## Calculated band gaps for crystals of space group P4/mmm that contain chlorine

We calculate the band gaps of 8 crystals of space group P4/mmm that contain chlorine with PW91, running VASP 6.6.1, and collect the results in this table. We take the crystal structures from relaxations carried out with PBEsol. Unlike the other columns, the mean atomic mass follows from the formula rather than from the calculations.

```json
[
  {"crystal": "CsRbBa2Cl6", "mean atomic mass (u)": 70.57, "band gap (eV)": 4.65},
  {"crystal": "CsRbPb2Cl6", "mean atomic mass (u)": 84.55, "band gap (eV)": 1.94},
  {"crystal": "LiInTl2Cl6", "mean atomic mass (u)": 74.32, "band gap (eV)": 1.72},
  {"crystal": "K2LiInCl6", "mean atomic mass (u)": 41.27, "band gap (eV)": 1.43},
  {"crystal": "Rb2LiInCl6", "mean atomic mass (u)": 50.54, "band gap (eV)": 1.20},
  {"crystal": "Cs2LiInCl6", "mean atomic mass (u)": 60.03, "band gap (eV)": 1.06},
  {"crystal": "CsRbSn2Cl6", "mean atomic mass (u)": 66.85, "band gap (eV)": 0.64},
  {"crystal": "Cs2InBiCl6", "mean atomic mass (u)": 80.23, "band gap (eV)": 0.00}
]
```

We see no clear link between the mean atomic mass and the band gap across this table. The series K2LiInCl6 1.43 eV, Rb2LiInCl6 1.20 eV, Cs2LiInCl6 1.06 eV replaces one element by the next one down its group, and the band gap drops at every step. At 4.65 eV, the band gap of CsRbBa2Cl6 is the largest in the table. Cs2InBiCl6 sits at the other end with 0.00 eV. The mean band gap is 1.08 eV among the 5 crystals that contain indium and 2.41 eV among the others. Some of these crystals exist only on paper, and the calculations do not show whether all of them can be made.